# Calculated lattice parameter a and net spin moment per atom of crystals of space group Pmm2 that contain tin

For 7 crystals of space group Pmm2 that contain tin, the table gives the lattice parameter a and net spin moment per atom as obtained from PBE calculations carried out with VASP.

| crystal | a (Å) | net moment per atom (μB) |
|---|---|---|
| RuSnPb2O6 | 4.05 | 0.180 |
| Co3Ni3Sn2 | 4.26 | 0.469 |
| NbFeSn2O6 | 3.82 | 0.500 |
| TiSiSnC | 3.06 | 0.300 |
| Y4NiSn8 | 4.39 | 0.000 |
| La4Fe3Sn8 | 4.67 | 0.117 |
| La4Ni3Sn8 | 4.56 | 0.000 |

Crystals with a larger net spin moment per atom tend to have a smaller lattice parameter a, although the trend is not without exceptions. The trend does not hold for La4Fe3Sn8 and Y4NiSn8. With 0.117 μB, La4Fe3Sn8 has the larger net spin moment per atom (against 0.000 μB for Y4NiSn8), but its lattice parameter a is larger: 4.67 Å against 4.39 Å.